# Calculated mean nearest-neighbour distances of crystals of space group Cmcm that contain oxygen

Scope: 11 crystals of space group Cmcm that contain oxygen. Quantities: mean nearest-neighbour distances. Method: PET-OMAD-S, run in UPET 0.3.1. Unlike the other columns, the mean atomic mass is fixed by the formula alone.

\begin{tabular}{lrr}
\hline
crystal & mean atomic mass (u) & mean nearest-neighbour distance (Å) \\
\hline
SiO2 & 20.03 & 1.61 \\
Na2CrO4 & 23.14 & 1.84 \\
MgCrO4 & 23.38 & 1.71 \\
VGaO4 & 30.78 & 1.75 \\
VInO4 & 38.29 & 1.78 \\
SrZrO3 & 45.37 & 2.18 \\
SrCuO2 & 45.79 & 2.03 \\
AgNbO3 & 49.75 & 2.08 \\
WMoO5 & 51.40 & 1.86 \\
BaCuO2 & 58.22 & 2.06 \\
TaInO4 & 59.96 & 1.89 \\
\hline
\end{tabular}

The mean nearest-neighbour distance and the mean atomic mass tend to rise together. Where the mean nearest-neighbour distance is larger, the mean atomic mass is mostly higher. One exception is SrZrO3 against TaInO4: SrZrO3 has the larger mean nearest-neighbour distance (2.18 Å against 1.89 Å), yet its mean atomic mass is lower (45.37 u against 59.96 u). The extremes of mean nearest-neighbour distance are 2.18 Å for SrZrO3 and 1.61 Å for SiO2.